**Table of elastic constant C33, minimum optical phonon frequency, maximum zone-centre phonon frequency without LO shift and minimum direct gap for crystals of space group P6_3mc**

The table below lists the elastic constant C33, minimum optical phonon frequency, maximum zone-centre phonon frequency without LO shift and minimum direct gap of 7 crystals of space group P6_3mc, calculated with r2SCAN in the unnamed code.

```
crystal   C33 (GPa)  min. optical phonon at Γ (cm⁻¹)  max. phonon at Γ, no LO shift (cm⁻¹)  minimum direct gap (eV)
HfSiC2        283.1                               51                                   857                    1.392
ZnO           234.3                               48                                   563                    1.161
La4CdS6O      132.3                               39                                   375                    2.829
CaCdGeP2       91.2                               36                                   311                    0.191
Zn2CdO3       217.6                               27                                   582                    0.545
Zn2CdTe3       92.2                               22                                   196                    1.371
Zn2HgTe3       92.8                               18                                   195                    0.686
```

A higher elastic constant C33 mostly goes with a higher maximum zone-centre phonon frequency without LO shift in this table. An exception: Zn2HgTe3 has a higher elastic constant C33 than CaCdGeP2 (92.8 GPa and 91.2 GPa), but the maximum zone-centre phonon frequency without LO shift of Zn2HgTe3, 195 cm⁻¹, is lower than that of CaCdGeP2, 311 cm⁻¹. The highest elastic constant C33 in the table belongs to HfSiC2, with 283.1 GPa. The lowest belongs to CaCdGeP2, with 91.2 GPa. The 4 crystals that contain cadmium have a mean elastic constant C33 of 133.3 GPa. The others have a mean of 203.4 GPa.